# Transverse speed of sound, elastic constant C33 and bulk modulus for a set of crystals of space group I4/mmm

The table below lists the transverse speed of sound, elastic constant C33 and bulk modulus of 9 crystals of space group I4/mmm, calculated with MACE-MPA-0 in MACE 0.3.16. The column for mean atomic mass requires no calculation of the kind described above. It is determined by the formula.

| crystal | transverse speed of sound (km/s) | mean atomic mass (u) | C33 (GPa) | bulk modulus (GPa) |
|---|---|---|---|---|
| GaPb2 | 0.887 | 161.37 | 46.27 | 41.0 |
| In3Te2S | 1.548 | 105.29 | 58.48 | 36.4 |
| CsV2P2 | 2.441 | 59.35 | 121.68 | 46.0 |
| Ti2AlCu | 3.039 | 46.57 | 147.53 | 107.1 |
| Au8Pt | 1.151 | 196.76 | 166.19 | 146.4 |
| Sr3Rh2O7 | 2.958 | 48.39 | 219.08 | 123.8 |
| Nb2MoCN2 | 3.198 | 53.63 | 322.56 | 270.8 |
| Ru2MoSi6 | 3.600 | 51.84 | 325.11 | 194.7 |
| Hf2Ta3C5 | 4.067 | 95.99 | 697.95 | 339.2 |

Hf2Ta3C5 shows the highest bulk modulus, 339.2 GPa, whereas In3Te2S shows the lowest, 36.4 GPa. In most cases, a crystal with a higher elastic constant C33 also has a higher bulk modulus. The tendency does not hold for In3Te2S and GaPb2. Although the elastic constant C33 of In3Te2S is higher (58.48 GPa, compared with 46.27 GPa), its bulk modulus of 36.4 GPa is lower than the 41.0 GPa of GaPb2.